This table contains calculated values of the outward shift of the neighbours, maximum shift of a host atom and defect formation energy for 14 point defects in crystals that contain nitrogen. The calculations were made with PBE in Quantum ESPRESSO.

```
crystal	crystal structure	defect	mean outward shift of neighbours (Å)	max. shift of a host atom (Å)	defect formation energy (eV)
ZrHf2TiN4	Pmm2	Hf vacancy (site 1 of 2), cell of 31 atoms	0.1	0.101	2.36
Sn3N4	P6_3/m	Sn vacancy, cell of 27 atoms	0.1	0.643	8.50
Si5GeN8	Pm	Si vacancy (site 4 of 5), cell of 27 atoms	0.1	0.170	11.14
YSc2AlN4	P2	Al-on-Y antisite (site 2 of 2), cell of 32 atoms	-0.1	0.647	1.77
VMoN2	P-3m1	V-on-Mo antisite, cell of 36 atoms	0.0	0.037	-1.21
WMoN2	P-6m2	Mo vacancy, +1% biaxial strain in the (0001) plane, cell of 35 atoms	0.0	0.155	-2.02
GaIn3N4	Pm	In-on-Ga antisite (site 2 of 2), cell of 32 atoms	0.2	0.156	0.98
Sc4GaN5	R-3m	Sc vacancy (site 2 of 2), cell of 39 atoms	0.1	0.122	8.85
Ti4CN3	R-3m	C vacancy, cell of 31 atoms	0.1	0.084	1.04
Al4SbPN2	Pm	P-on-Sb antisite, cell of 32 atoms	-0.2	0.273	-1.63
Sc2AlN3	P-3m1	Sc vacancy (site 1 of 3), cell of 47 atoms	0.1	0.108	9.00
BN	I-4m2	B-on-N antisite, −2% biaxial strain in the (001) plane, cell of 32 atoms	0.1	0.149	10.17
TiNb2Mo2N5	P3m1	Nb vacancy (site 2 of 2), cell of 39 atoms	0.1	0.089	1.63
Ti6AlTlN2	Fm-3m	Tl vacancy, cell of 39 atoms	0.0	0.030	1.74
```

No systematic connection between the maximum shift of a host atom and the defect formation energy can be made out from the values listed. All defects are taken as neutral. Their energies are given for atoms exchanged with the pure elements.